# A look at band gaps across crystals that contain antimony

Below you'll find the band gaps of 8 crystals that contain antimony. Everything was calculated in GPAW 26.7.0 at the TASK level. The structures themselves were relaxed beforehand with r2SCAN. Just to be clear, the mean atomic mass comes from the formula, not from the calculations.

```
crystal             band gap (eV)  mean atomic mass (u)
MgSb2O6 (P4_2/mnm)          2.972                  40.4
NaMgSb (P4/nmm)             2.461                  56.4
K3Sb (P6_3/mmc)             2.164                  59.8
K2CuSb (Cmcm)               1.866                  65.9
AlSb (zinc blende)          2.163                  74.4
GaSb (zinc blende)          0.806                  95.7
In2SbAs (Pmn2_1)            0.218                 106.6
Ge2Sb2Te5 (Cm)              0.000                 114.1
```

The largest band gap in the table belongs to MgSb2O6, at 2.972 eV, and the smallest to Ge2Sb2Te5, at 0.000 eV. Band gap and mean atomic mass mostly pull in opposite directions in this table. AlSb and K2CuSb don't follow the trend. The band gap of AlSb is 2.163 eV, that of K2CuSb 1.866 eV, yet AlSb has the higher mean atomic mass: 74.4 u against 65.9 u.